### Calculated band gap and mean nearest-neighbour distance for sheets that contain germanium

Below are 12 sheets that contain germanium. For each one, the table shows the band gap and mean nearest-neighbour distance that come out of our PBEsol calculations in Quantum ESPRESSO.

| crystal | band gap (eV) | mean nearest-neighbour distance (Å) |
|---|---|---|
| GeBi2Te3Se | 0.2 | 2.95 |
| GeSiO3 | 4.3 | 1.82 |
| GeSnBi4Se8 | 0.4 | 2.84 |
| GeBi2Te2S2 | 0.0 | 2.85 |
| Sc2GeTe2S2 | 0.0 | 2.64 |
| Nb2GeO2 | 0.0 | 2.06 |
| GeSnBi4Te8 | 0.6 | 3.03 |
| GeO | 2.1 | 2.07 |
| HgGeTe2 | 0.0 | 2.70 |
| GePb3I8 | 2.2 | 3.12 |
| GeSnBi4S8 | 0.5 | 2.72 |
| MgTi2GeO6 | 2.5 | 1.93 |

Compare Nb2GeO2 and GeO. Their mean nearest-neighbour distance is nearly equal (2.06 Å and 2.07 Å), while their band gap is clearly apart (0.0 eV and 2.1 eV). In this table, mean nearest-neighbour distance and band gap don't track each other in any clear way.